Listed are 6 crystals of space group P2/m that contain nitrogen with their lattice parameter c, Young's modulus and bulk modulus, all calculated with LDA as implemented in Quantum ESPRESSO.

| crystal | c (Å) | Young's modulus (GPa) | bulk modulus (GPa) |
|---|---|---|---|
| Sc2AlInN4 | 5.42 | 342 | 227 |
| YSc2AlN4 | 5.50 | 355 | 214 |
| YScGaInN4 | 5.64 | 215 | 201 |
| YScIn2N4 | 5.72 | 256 | 192 |
| YAlIn2N4 | 5.56 | 270 | 182 |
| SrCaBrN | 7.32 | 92 | 61 |

Crystals with a larger lattice parameter c mostly have a lower Young's modulus, though not without exception. The tendency does not hold for YSc2AlN4 and Sc2AlInN4. With a larger lattice parameter c (5.50 Å against 5.42 Å), YSc2AlN4 still has a higher Young's modulus (355 GPa against 342 GPa). Averaged over the 3 crystals that contain aluminium, the lattice parameter c is 5.49 Å, compared with 6.23 Å for the rest.

Some of these crystals exist only on paper. Calculations of this kind leave open whether they can be made.